On the minimum direct gaps of crystals that contain nitrogen

For 18 crystals that contain nitrogen, the minimum direct gaps were computed with GPAW using WC. The values are collected in the table below. The crystal structures had been relaxed beforehand with PBEsol. The column for mean atomic mass stands apart from the others, being derived from the formula rather than calculated.

\begin{tabular}{lrr}
\hline
crystal & mean atomic mass (u) & minimum direct gap (eV) \\
\hline
GaInN2 (P3m1) & 53 & 0.3 \\
B4As2PN (P-42m) & 30 & 0.4 \\
Al3InAs3N (Cm) & 54 & 0.5 \\
InAlN2 (P3m1) & 42 & 0.6 \\
Sc3InN4 (Pm-3m) & 38 & 0.7 \\
AlGa2In3N6 (Amm2) & 50 & 1.1 \\
YAlN2 (C2/m) & 36 & 1.6 \\
ZrSi3Ge2N8 (C2) & 31 & 1.8 \\
ZnGeN2 (Pna2\_1) & 42 & 1.9 \\
Al2GaInN4 (P-42m) & 37 & 1.9 \\
Li3AgH8N4 (I-4) & 12 & 2.1 \\
Zn2SiGeN4 (Pc) & 36 & 2.7 \\
MgGeN2 (Pna2\_1) & 31 & 2.8 \\
ScAl2GaN4 (Pm) & 28 & 3.3 \\
ZnBe2N2 (P-3m1) & 22 & 3.6 \\
Si3N4 (P6\_3/m) & 20 & 4.4 \\
NaN3 (R-3m) & 16 & 4.4 \\
Si2N2O (Cmc2\_1) & 20 & 5.0 \\
\hline
\end{tabular}

Where the mean atomic mass is higher, the minimum direct gap is usually smaller. The tendency is not without exceptions. Thus ZnGeN2 has a higher mean atomic mass than B4As2PN (42 u against 30 u), yet its minimum direct gap is larger: 1.9 eV compared with 0.4 eV. Splitting the table, one finds a mean minimum direct gap of 0.8 eV among the 6 crystals that contain indium and of 2.8 eV among the others. The largest minimum direct gap in the table, 5.0 eV, belongs to Si2N2O, whereas GaInN2 has the smallest, 0.3 eV. Whether every crystal listed here can actually be made is not something such calculations reveal, and some are known only on paper.